This covers 9 crystals of three elements. The volume per atom and net spin moment per atom outside the frozen 4f shells in the table were all obtained from PBE calculations in VASP.

```
crystal     structure  volume per atom (Å³)  net moment per atom, without frozen 4f (μB)
Tb2Co7B3       P6/mmm                 11.63                                        0.314
Nd2Ni5B4         C2/m                 12.47                                        0.000
Tb2Ni7Si3      P6/mmm                 13.93                                        0.000
Pr2Mn15Ga2       R-3m                 13.98                                        0.474
PrTmFe10         Pmmm                 14.46                                        1.636
Dy3Fe6Si2       Im-3m                 15.54                                        0.898
ErMnSi2          Immm                 15.94                                        0.262
Dy3Zn2Cr6       I-42m                 18.36                                        0.001
Tb5NiSb9         P4/n                 26.75                                        0.000
```

At the top end for volume per atom is Tb5NiSb9 with 26.75 Å³. At the bottom is Tb2Co7B3 with 11.63 Å³. As far as this table goes, the net spin moment per atom outside the frozen 4f shells doesn't follow the volume per atom in any consistent way.